### Calculated values of Poisson's ratio, lattice parameter a and band gap for crystals of space group I-4

This table holds calculated values, not measured ones: the Poisson's ratio, lattice parameter a and band gap of 10 crystals of space group I-4, obtained with r2SCAN in GPAW.

| crystal | Poisson's ratio | a (Å) | band gap (eV) |
|---|---|---|---|
| ZnInCdCuS4 | 0.34 | 5.593 | 0.9 |
| In2CdS4 | 0.29 | 5.717 | 2.0 |
| In2CdSe4 | 0.28 | 5.928 | 1.4 |
| GaAuHg2Te4 | 0.34 | 6.414 | 0.0 |
| ZnBeGeSnP4 | 0.23 | 5.406 | 1.2 |
| ZnBeGaCuS4 | 0.29 | 5.242 | 2.4 |
| ZnCu2SiS4 | 0.31 | 5.274 | 2.0 |
| In2CdTe4 | 0.27 | 6.341 | 1.4 |
| Mg2SiGeP4 | 0.29 | 5.748 | 1.7 |
| ZnAlCdAgS4 | 0.35 | 5.699 | 2.1 |

In this table I see no clear relation between the band gap and the Poisson's ratio. The series In2CdS4 0.29, In2CdSe4 0.28, In2CdTe4 0.27 differs in a single element, taken from successive rows of one group, and the Poisson's ratio shrinks from each member to the next.

I should add that such calculations leave open whether each of these crystals can be made. Some of them exist only on paper.